Table of minimum optical phonon frequency and volume per atom for crystals that contain silicon

Below you find the minimum optical phonon frequency and volume per atom for 11 crystals that contain silicon. The numbers are calculated values. We used MACE-MPA-0 in MACE. Unlike the other columns, the mean atomic mass depends only on the formula.

```
crystal,structure,min. optical phonon at Γ (cm⁻¹),volume per atom (Å³),mean atomic mass (u)
Zr2HfSiO8,Pm,-255.54,11.79,43
Ni4Si3Ge,R3,126.32,11.65,49
Zr7NiSi8,Pm,65.27,17.22,58
VRuSi,half-Heusler,235.24,15.91,60
Si4Ge4PbC,Imm2,41.21,20.97,62
Nb2W2Si7Ge,Pm,125.49,14.17,69
NdCoAuSi3,P-6m2,-83.37,16.66,81
YbSi,Cmcm,69.56,22.70,101
Hf2SiGe,Pmmm,44.47,18.45,114
Ir4Si3Ge,Pm,64.17,14.79,116
Fe3Ir6Si2Ge,P-3m1,-35.85,13.82,121
```

VRuSi has the highest minimum optical phonon frequency in the table, at 235.24 cm⁻¹. Zr2HfSiO8 has the lowest minimum optical phonon frequency, at -255.54 cm⁻¹. Sort the crystals by the mean atomic mass, and the minimum optical phonon frequency shows no clear pattern. How should we read a negative phonon frequency? By convention it marks an imaginary frequency. So a negative entry in this table means the structure is unstable in its present form.